Calculated band gaps, crystals that contain mercury

We calculate band gaps for 8 crystals that contain mercury with PBE, running Quantum ESPRESSO, and list the results below. Before these calculations, another method, PBEsol, relaxes the crystal structures. The column of mean atomic mass comes from the chemical formula alone.

| crystal | band gap (eV) | mean atomic mass (u) |
|---|---|---|
| ZnHgS2 (P4/mmm) | 0.000 | 83 |
| Hg2SeS (Cm) | 0.000 | 128 |
| ZnHgTeSe (P3m1) | 0.000 | 118 |
| Lu2HgS4 (spinel) | 0.363 | 97 |
| Cd3HgS4 (P3m1) | 0.423 | 83 |
| MgZn3Hg2Se6 (Cc) | 0.567 | 91 |
| Cd2HgF6 (C2/c) | 1.979 | 60 |
| Hf4Hg3SnO12 (Im-3) | 2.115 | 81 |

- The band gap and the mean atomic mass tend to move in opposite directions: a larger band gap usually comes with a lower mean atomic mass.
- Lu2HgS4 and ZnHgS2 do not fit the tendency. With the larger band gap (0.363 eV against 0.000 eV), Lu2HgS4 still has the higher mean atomic mass (97 u against 83 u).
- Mean band gap: 0.197 eV for the 4 crystals that contain sulfur, 1.165 eV for all others.